Crystals of three elements: mean nearest-neighbour distance and density

Given below are mean nearest-neighbour distance and density of 16 crystals of three elements, as calculated with SevenNet-l3i5 using SevenNet. The mean atomic mass column is fixed by composition and is not a result of the calculations.

```
crystal   structure  mean atomic mass (u)  mean nearest-neighbour distance (Å)  density (g/cm³)
Li2MnO2       P-3m1                    20                               2.0353             3.48
Ti3SiO8          C2                    25                               1.7412             1.84
VFeO3           R3c                    31                               1.9835             4.91
K3As5O9        P31m                    37                               1.9406             2.97
MnAl2Co      P4/mmm                    42                               2.4965             5.65
TaVO5        P2_1/m                    45                               1.8182             5.53
TaAlO4       I4_1md                    45                               1.9217             7.10
Ge3PbO8        Immm                    46                               1.9333             6.98
TiSnO2          P-6                    50                               2.1267             5.64
Mn6AlIn        Pm-3                    59                               2.2884             7.82
PbSbO3        Fm-3m                    75                               2.2225             8.31
GaMo4Se8      F-43m                    83                               2.4690             6.59
Cd5Se4S        Immm                    91                               2.8199             6.52
SrCd2As2      P-3m1                    92                               2.8493             5.77
CdCoSb4      P2_1/c                   110                               2.5989             7.46
HfTaNi2      P4/mmm                   119                               2.6569            12.88
```

A larger mean nearest-neighbour distance mostly goes with a higher mean atomic mass here. Compare Li2MnO2 (mean nearest-neighbour distance 2.0353 Å, mean atomic mass 20 u) with TaVO5 (mean nearest-neighbour distance 1.8182 Å, mean atomic mass 45 u). Li2MnO2 has the larger mean nearest-neighbour distance, yet the lower mean atomic mass. The mean nearest-neighbour distance of MnAl2Co (2.4965 Å) is close to that of GaMo4Se8 (2.4690 Å). Their mean atomic mass, however, is 42 u and 83 u respectively.